**Table of density and lattice parameter a for crystals of the NiAs type**

Below are the density and lattice parameter a of 13 crystals of the NiAs type, all calculated with PBEsol in the unnamed code.

| crystal | density (g/cm³) | a (Å) |
|---|---|---|
| MgSe | 4.2 | 3.83 |
| TiP | 4.3 | 3.44 |
| AlCu | 5.7 | 2.75 |
| CdS | 6.0 | 3.81 |
| NbN | 8.5 | 2.96 |
| MgTe | 4.9 | 4.18 |
| LuS | 9.0 | 3.61 |
| PbTe | 8.2 | 4.47 |
| ZnS | 5.1 | 3.57 |
| CuS | 5.6 | 3.55 |
| TiTe | 7.1 | 3.61 |
| MgS | 2.7 | 3.63 |
| RhPb | 12.7 | 4.04 |

The density and the lattice parameter a don't seem to be related in any clear way here. Looking at lattice parameter a, PbTe comes out highest at 4.47 Å and AlCu lowest at 2.75 Å.